Using VASP at the r2SCAN level, we computed the distance to the site's neighbours and change in volume per atom of 11 point defects in crystals that contain sulfur. The table collects these results.

| crystal | crystal structure | defect | mean distance to neighbours (Å) | change in volume (%) |
|---|---|---|---|---|
| SiS2 | I-42d | Ga-doped, cell of 24 atoms | 2.276 | 0.1 |
| AgGaS2 | I-42d | Ge-doped, cell of 32 atoms | 2.482 | 0.8 |
| Cu2ZnSnS4 | I-42m | Y-doped, cell of 32 atoms | 2.579 | 1.3 |
| ZnS | P6_3mc | 6.25% In | 2.593 | 2.9 |
| Sn2SeS3 | R-3m | 25% Sb | 2.644 | 0.7 |
| TaCu3S4 | P-43m | I-doped, cell of 32 atoms | 2.796 | 1.7 |
| Cd5Te4S | R3m | In-doped, cell of 30 atoms | 2.796 | 1.3 |
| SrS3 | Aea2 | 25% Lu | 2.995 | -4.9 |
| Y4Sb2S3 | P-6m2 | 25% Ge | 2.996 | -1.0 |
| BaS | rock salt | 25% La | 3.132 | -7.2 |
| Zr2SN2 | P6_3/mmc | 25% As | 3.160 | 1.7 |

The change in volume per atom is largest for ZnS with 6.25% In, at 2.9 %, and smallest for BaS with 25% La, at -7.2 %. Knowing the change in volume per atom of a crystal here tells us little about its distance to the site's neighbours.